All values of minimum direct gap and effective electron mass in this table come from GLLB-SC calculations performed with GPAW on 8 crystals that contain strontium. All crystal structures were relaxed beforehand with r2SCAN.

```
crystal            structure  minimum direct gap (eV)  electron mass (mₑ)
SrSn6N8                 Imm2                    3.168                0.53
SrGa2Se4                Cccm                    3.269                0.39
SrCa2As2               P-3m1                    3.334                0.76
SrTiO3      cubic perovskite                    4.222                0.74
Sr2SnS4                 Ama2                    4.587                0.59
BaSrZrTiO6             F-43m                    4.753                0.80
Sr2ZrTiO6              Fm-3m                    4.844                0.79
Sr2HfTiO6               Amm2                    5.202                2.52
```

In most cases, a larger minimum direct gap goes together with a larger effective electron mass. One deviation concerns Sr2SnS4 and SrCa2As2, where the minimum direct gap is larger for Sr2SnS4 (4.587 eV, compared with 3.334 eV for SrCa2As2) but the effective electron mass of Sr2SnS4 (0.59 mₑ) is smaller than that of SrCa2As2 (0.76 mₑ). The smallest effective electron mass is found for SrGa2Se4 (0.39 mₑ), the largest effective electron mass for Sr2HfTiO6 (2.52 mₑ).